**Calculated maximum zone-centre phonon frequency without LO shift and mean nearest-neighbour distance across crystals of four elements**

In what follows, 12 crystals of four elements are compared by their maximum zone-centre phonon frequency without LO shift and mean nearest-neighbour distance, all calculated with PBEsol in VASP.

| crystal | structure | max. phonon at Γ, no LO shift (cm⁻¹) | mean nearest-neighbour distance (Å) |
|---|---|---|---|
| Cs2Cd2I3Br3 | R-3m | 154.69 | 3.07 |
| KCuAgI3 | Pmm2 | 145.19 | 2.83 |
| Ga2Sb2As3P | Pm | 368.47 | 2.46 |
| Zn5TeSe2S2 | I-4m2 | 301.72 | 2.41 |
| HfCu2HgS4 | I-42m | 370.94 | 2.33 |
| AlBSbAs | Pmm2 | 556.38 | 2.29 |
| BaTi2SnO6 | Fm-3m | 774.58 | 2.14 |
| SrCaHf2O6 | Amm2 | 814.19 | 2.11 |
| LiGaPb2O6 | P-31m | 666.00 | 2.06 |
| Mg2ZnCdO4 | Pm | 583.17 | 1.99 |
| ZrHf2TiO8 | P-42m | 731.94 | 1.99 |
| AuCSN | R3m | 2179.08 | 1.51 |

At the top of the range in mean nearest-neighbour distance stands Cs2Cd2I3Br3 with 3.07 Å, while AuCSN, with 1.51 Å, sits at the bottom. Crystals with a higher maximum zone-centre phonon frequency without LO shift mostly have a smaller mean nearest-neighbour distance. One exception is BaTi2SnO6: its maximum zone-centre phonon frequency without LO shift is higher than that of Mg2ZnCdO4 (774.58 cm⁻¹ against 583.17 cm⁻¹), yet its mean nearest-neighbour distance, 2.14 Å, is larger than that of Mg2ZnCdO4, 1.99 Å.